The table lists the band gaps of 14 crystals of three elements, as calculated with PBEsol in VASP. The mean atomic mass given in the table is derived from the formula, not from the calculations.

| crystal | band gap (eV) | mean atomic mass (u) |
|---|---|---|
| NaGeH5 (P1) | 2.99 | 14 |
| KMgF3 (Cmmm) | 7.06 | 24 |
| Al2GaN3 (Cm) | 3.27 | 28 |
| ScGaCl6 (R-3) | 3.28 | 41 |
| K2Ag2O5 (P4/mmm) | 0.00 | 42 |
| FeRuS4 (P2_1/c) | 0.27 | 48 |
| BaZrO3 (cubic perovskite) | 3.11 | 55 |
| GaIn3P4 (P-43m) | 0.76 | 67 |
| GaCuSe2 (P1) | 0.13 | 73 |
| GaInAs2 (P-4m2) | 0.00 | 84 |
| Al3Ga5Sb8 (R3m) | 0.23 | 88 |
| InSbSe4 (C2) | 0.00 | 92 |
| Be2BiSb2 (Immm) | 0.00 | 94 |
| LaTlTe2 (P2_1/m) | 0.00 | 150 |

Where the mean atomic mass is higher, the band gap is, as a rule, smaller. This tendency is not followed by Al3Ga5Sb8 and K2Ag2O5. Although Al3Ga5Sb8 has the higher mean atomic mass (88 u against 42 u), its band gap is larger (0.23 eV against 0.00 eV). Also inconsistent with the tendency are the values for ScGaCl6 and NaGeH5. The band gap of ScGaCl6 is larger (3.28 eV against 2.99 eV), even though ScGaCl6 has the higher mean atomic mass (41 u against 14 u).